This page collects calculated Fermi velocity and lattice parameter c for 8 crystals of space group P-6m2. The calculations used PBE+D3(BJ) in CP2K. Note on the mass column: these values come from the formulas, not from the calculations.

| crystal | mean atomic mass (u) | mean Fermi velocity (×10⁵ m/s) | c (Å) |
|---|---|---|---|
| HgCdTe2 | 142 | 3.54 | 6.477 |
| ZnSnN2 | 53 | 2.82 | 5.813 |
| BaAlGe | 79 | 4.89 | 5.152 |
| BaAlSi | 64 | 4.85 | 5.116 |
| MgSiN2 | 20 | 2.22 | 5.753 |
| CdSiN2 | 42 | 3.75 | 5.793 |
| BaAlGa | 78 | 3.05 | 5.125 |
| InAgAu2 | 154 | 10.28 | 5.453 |

A higher mean atomic mass mostly goes with a higher Fermi velocity here. The tendency does not hold for HgCdTe2 compared with BaAlSi. HgCdTe2 has the higher mean atomic mass, 142 u against 64 u. Its Fermi velocity of 3.54 ×10⁵ m/s is still lower than the 4.85 ×10⁵ m/s of BaAlSi. The highest Fermi velocity in the table belongs to InAgAu2, at 10.28 ×10⁵ m/s. The lowest belongs to MgSiN2, at 2.22 ×10⁵ m/s.